Listed here are 6 crystals of three elements together with their volume per atom, Fermi velocity, density of states near the Fermi level and formation energy, each calculated with revPBE in GPAW.

```
crystal	structure	volume per atom (Å³)	mean Fermi velocity (×10⁵ m/s)	DOS within 0.2 eV of the Fermi level (states/eV per atom)	formation energy (eV/atom)
WSiC	I4mm	12.5	4.963	0.5	0.466
W2SiB	P-6m2	13.3	3.606	0.6	-0.041
Ni2CuSn	F-43m	13.8	5.851	0.6	-0.036
Si2GeC	R3m	15.7	5.919	0.2	0.381
Cu2AgSn	F-43m	16.9	11.399	0.2	0.121
GeSn2C	R3m	23.2	4.472	0.2	0.638
```

On the whole, the formation energy is lower where the density of states near the Fermi level is higher, though the tendency is not strict. The tendency does not hold for WSiC and Cu2AgSn. Although the density of states near the Fermi level of WSiC is higher (0.5 states/eV per atom, compared with 0.2 states/eV per atom), its formation energy of 0.466 eV/atom is higher than the 0.121 eV/atom of Cu2AgSn. The mean formation energy is 0.495 eV/atom among the 3 crystals that contain carbon and 0.015 eV/atom among those that do not.